For 15 point defects in crystals that contain nitrogen, we calculated the substitution energy, change in volume per atom and distance to the site's neighbours. The calculations used PET-OMAD-S and were carried out in UPET.

\begin{tabular}{lrrrrr}
\hline
crystal & crystal structure & defect & substitution energy (eV) & change in volume (\%) & mean distance to neighbours (Å) \\
\hline
GaAlN2 & P3m1 & Ge-doped, cell of 36 atoms & 0.803 & -0.225 & 1.882 \\
Sc3Ga2InN6 & Cm & Si-doped, cell of 24 atoms & -0.770 & -1.833 & 2.018 \\
Sc2AlN3 & Immm & Sn-doped, cell of 30 atoms & 4.977 & 0.583 & 2.200 \\
ZrN & NiAs type & Nb-doped, cell of 36 atoms & 1.141 & -0.695 & 2.231 \\
Hf2InN & P6\_3/mmc & Nb-doped, cell of 32 atoms & 0.853 & -0.476 & 2.242 \\
Hf2TiC2N & I4mm & Mo-doped, cell of 30 atoms & 2.894 & -1.180 & 2.246 \\
HfTiCN & I-4m2 & Mo-doped, cell of 32 atoms & 2.416 & 0.045 & 2.253 \\
MoN & P6\_3/mmc & Sn-doped, cell of 32 atoms & 3.851 & 1.787 & 2.264 \\
Hf2CN & R-3m & Zr-doped, cell of 28 atoms & 0.068 & 0.265 & 2.301 \\
WMoN2 & P6\_3/mmc & Cl-doped, cell of 32 atoms & 4.556 & 3.054 & 2.349 \\
ZrTi2N3 & Immm & Bi-doped, cell of 30 atoms & 7.639 & 4.576 & 2.357 \\
Al4PN3 & P3m1 & Ge-doped, cell of 32 atoms & 1.258 & 0.175 & 2.390 \\
HfN & rock salt & Pt-doped, cell of 32 atoms & 5.700 & 1.554 & 2.415 \\
Zr2Hf2N3 & R3m & Bi-doped, cell of 28 atoms & 6.505 & 2.779 & 2.468 \\
Zr4CN3 & P2/m & Cl-doped, cell of 32 atoms & 2.452 & 2.906 & 2.471 \\
\hline
\end{tabular}

The substitution energy and the change in volume per atom mostly move together. A higher substitution energy usually comes with a larger change in volume per atom. Compare Mo-doped Hf2TiC2N with Zr-doped Hf2CN. The substitution energy is 2.894 eV for Mo-doped Hf2TiC2N and 0.068 eV for Zr-doped Hf2CN. The change in volume per atom is -1.180 % for Mo-doped Hf2TiC2N and 0.265 % for Zr-doped Hf2CN. So Mo-doped Hf2TiC2N has the higher substitution energy but the smaller change in volume per atom. One more pair runs against the pattern, Sn-doped Sc2AlN3 and Cl-doped Zr4CN3. Of the two, Sn-doped Sc2AlN3 has the higher substitution energy, 4.977 eV against 2.452 eV. Its change in volume per atom is still smaller, at 0.583 % compared with 2.906 % for Cl-doped Zr4CN3. A similar substitution energy does not guarantee a similar change in volume per atom. Mo-doped HfTiCN and Cl-doped Zr4CN3 show this, with substitution energy values of 2.416 eV and 2.452 eV but change in volume per atom values of 0.045 % and 2.906 %.

No defect here is charged. Atoms added or removed are exchanged with the pure elements.